### Computed band gaps across a set of crystals that contain iodine

Listed here are 9 crystals that contain iodine together with their band gaps, which were obtained from r2SCAN calculations in the unnamed plane-wave code. As for the mean atomic mass, it is fixed by the formula and does not depend on the calculations.

| crystal | band gap (eV) | mean atomic mass (u) |
|---|---|---|
| CuI (P4/nmm) | 2.1 | 95.22 |
| NiI2 (R-3m) | 0.8 | 104.16 |
| PbI2 (R-3m) | 2.8 | 153.67 |
| KI (I4/mmm) | 4.6 | 83.00 |
| CuI (P-3m1) | 2.1 | 95.22 |
| LaI3 (Cmcm) | 2.4 | 129.90 |
| CuI (Cmcm) | 1.4 | 95.22 |
| CdI2 (P3m1) | 2.8 | 122.07 |
| YbI2 (CdI2 type) | 1.1 | 142.28 |

Within this set, the band gap does not follow the mean atomic mass in any obvious way. Across the table, the band gap ranges from 0.8 eV for NiI2 to 4.6 eV for KI.